For 13 films that contain oxygen I give here the band gap, ionisation energy and electron affinity. The values come from my own calculations with r2SCAN, run in the unnamed plane-wave code. The structures used here had been relaxed beforehand with PBEsol, not with the method of the calculations themselves.

```
crystal         crystal structure                    film  band gap (eV)  ionisation energy (eV)  electron affinity (eV)
Mg3ZnO4(11-20)               R-3m                   6.0 Å          2.007                    4.95                     2.9
Ca4Bi2O(100)               I4/mmm                   4.7 Å          0.820                    3.33                     2.5
Cu2O(111)                   Pn-3m                   4.9 Å          0.983                    5.24                     4.3
Ba2LaTaO6(010)               C2/m                  12.1 Å          2.974                    5.13                     2.2
HfVO4(001)                 P2_1/c                   5.1 Å          0.952                    5.04                     4.1
CdTiO3(10-11)                 R-3                   8.7 Å          3.189                    6.38                     3.2
SiO2(010)                  Pna2_1                  14.1 Å          4.409                    8.35                     3.9
WTeO6(10-10)                  R-3                   5.9 Å          2.383                    8.92                     6.5
TiO2(110)                       –  12 Å, O at the surface          2.672                    7.08                     4.4
NbAlO4(010)                  Pnc2                   6.9 Å          3.236                    7.88                     4.6
Ca3CdO4(110)               P4/mmm                   4.8 Å          2.340                    4.21                     1.9
Ag2O(111)                   Pn-3m                  13.6 Å          0.529                    4.97                     4.4
ZnGeO3(11-20)                 R-3                   5.0 Å          2.619                    7.37                     4.8
```

Where one crystal has a higher ionisation energy than another, its electron affinity is usually larger too. The tendency does not hold for CdTiO3(10-11) and Ag2O(111): with 6.38 eV the ionisation energy of CdTiO3(10-11) is higher than the 4.97 eV of Ag2O(111), while the electron affinity of CdTiO3(10-11), 3.2 eV, is smaller than that of Ag2O(111), 4.4 eV. No crystal here exceeds the electron affinity of WTeO6(10-10), which is 6.5 eV, and none falls below that of Ca3CdO4(110), which is 1.9 eV.